### A comparison of elastic constant C13, minimum optical phonon frequency and Young's modulus in crystals of space group P-3m1

Using UPET with PET-MAD-S 1.6, the elastic constant C13, minimum optical phonon frequency and Young's modulus were calculated for 6 crystals of space group P-3m1, and the results are collected in the table below. The mean atomic mass does not come from the calculations, since it is fixed by the chemical formula.

```
crystal   C13 (GPa)  min. optical phonon at Γ (cm⁻¹)  Young's modulus (GPa)  mean atomic mass (u)
CuAuSn2       55.75                               70                  74.86                124.48
Mg6Te5Se      28.16                               39                  79.63                 71.90
TiAlMoC       90.76                               93                 264.90                 45.70
TiNbN2        63.27                              140                 458.28                 42.20
Pd2Pb3        62.62                               52                  36.28                166.89
Sc2VN3       127.93                              182                 411.60                 30.48
```

Looking at the elastic constant C13, the two ends of the range are Sc2VN3 with 127.93 GPa and Mg6Te5Se with 28.16 GPa. On the whole, the minimum optical phonon frequency tends to be higher where the elastic constant C13 is higher. An exception is TiAlMoC: its elastic constant C13 is higher than that of TiNbN2 (90.76 GPa against 63.27 GPa), yet its minimum optical phonon frequency is lower (93 cm⁻¹ against 140 cm⁻¹).